Crystals that contain lanthanum: density and mean nearest-neighbour distance

Listed are 8 crystals that contain lanthanum together with their density and mean nearest-neighbour distance. The values were calculated in UPET with PET-OMat-S. The mean atomic mass is included for reference. It is derived from the composition, not calculated.

```
crystal,structure,mean atomic mass (u),density (g/cm³),mean nearest-neighbour distance (Å)
La3VO6,P-62m,56.37,4.6,2.16
LaScAl2O6,R32,33.38,5.3,1.98
LaOF,R-3m,57.97,6.0,2.47
La2SeS,P4/mmm,97.21,6.0,3.00
LaAl3Au,I4mm,83.37,6.6,2.69
Ba2LaIrO6,R-3,70.18,7.2,2.20
LaZnNi,P-62m,87.66,7.3,2.77
LaCeCu2Sn2,P-6m2,107.26,7.3,2.85
```

Among the crystals listed, La2SeS has the largest mean nearest-neighbour distance, at 3.00 Å, and LaScAl2O6 the smallest, at 1.98 Å. Taken as a whole, the data suggest that a larger mean nearest-neighbour distance is usually accompanied by a higher mean atomic mass. The tendency does not hold for LaOF and Ba2LaIrO6. With a mean nearest-neighbour distance of 2.47 Å, LaOF exceeds Ba2LaIrO6 (2.20 Å) in this respect, but its mean atomic mass of 57.97 u is lower than that of Ba2LaIrO6, which is 70.18 u.